We calculated the surface energy, work function and density of states near the Fermi level of 10 films that contain tin with PBEsol, using GPAW 26.7.0. The results are shown in the table below.

```json
[
  {"crystal": "SnSb(001)", "crystal structure": "rock salt", "film": "12.2 Å", "surface energy (J/m²)": 0.3, "work function (eV)": 4.571, "DOS within 0.2 eV of the Fermi level (states/eV per atom)": 0.5},
  {"crystal": "NaSnS2(11-20)", "crystal structure": "R-3m", "film": "3.8 Å", "surface energy (J/m²)": 0.4, "work function (eV)": 4.351, "DOS within 0.2 eV of the Fermi level (states/eV per atom)": 0.7},
  {"crystal": "AuSn(110)", "crystal structure": "P4/mmm", "film": "14.6 Å", "surface energy (J/m²)": 0.5, "work function (eV)": 4.337, "DOS within 0.2 eV of the Fermi level (states/eV per atom)": 0.4},
  {"crystal": "Mg2AgSn2(001)", "crystal structure": "I4_1/amd", "film": "15.7 Å", "surface energy (J/m²)": 0.6, "work function (eV)": 4.042, "DOS within 0.2 eV of the Fermi level (states/eV per atom)": 0.4},
  {"crystal": "SnP(100)", "crystal structure": "I4mm", "film": "11.5 Å", "surface energy (J/m²)": 0.7, "work function (eV)": 4.735, "DOS within 0.2 eV of the Fermi level (states/eV per atom)": 0.3},
  {"crystal": "CuSn(11-20)", "crystal structure": "NiAs type", "film": "6.2 Å", "surface energy (J/m²)": 1.0, "work function (eV)": 4.430, "DOS within 0.2 eV of the Fermi level (states/eV per atom)": 0.5},
  {"crystal": "Ni3Sn4(001)", "crystal structure": "C2/m", "film": "10.0 Å", "surface energy (J/m²)": 1.1, "work function (eV)": 4.381, "DOS within 0.2 eV of the Fermi level (states/eV per atom)": 0.6},
  {"crystal": "RuSn2(101)", "crystal structure": "I4/mcm", "film": "8.5 Å", "surface energy (J/m²)": 1.2, "work function (eV)": 4.510, "DOS within 0.2 eV of the Fermi level (states/eV per atom)": 0.7},
  {"crystal": "TaSnS2(11-20)", "crystal structure": "P6_3/mmc", "film": "8.2 Å", "surface energy (J/m²)": 1.3, "work function (eV)": 4.143, "DOS within 0.2 eV of the Fermi level (states/eV per atom)": 0.4},
  {"crystal": "Si2GeSnC2(010)", "crystal structure": "Cm", "film": "5.2 Å", "surface energy (J/m²)": 1.5, "work function (eV)": 5.008, "DOS within 0.2 eV of the Fermi level (states/eV per atom)": 0.4}
]
```

If we compare the work function with the surface energy, no clear pattern appears. Knowing one of them here does not tell us much about the other. Looking only at the work function, we could hardly tell NaSnS2(11-20) (4.351 eV) from Ni3Sn4(001) (4.381 eV). Their surface energy, however, is clearly different, with 0.4 J/m² for NaSnS2(11-20) and 1.1 J/m² for Ni3Sn4(001). Among these crystals, the work function is largest for Si2GeSnC2(010), where it reaches 5.008 eV. It is smallest for Mg2AgSn2(001), at 4.042 eV.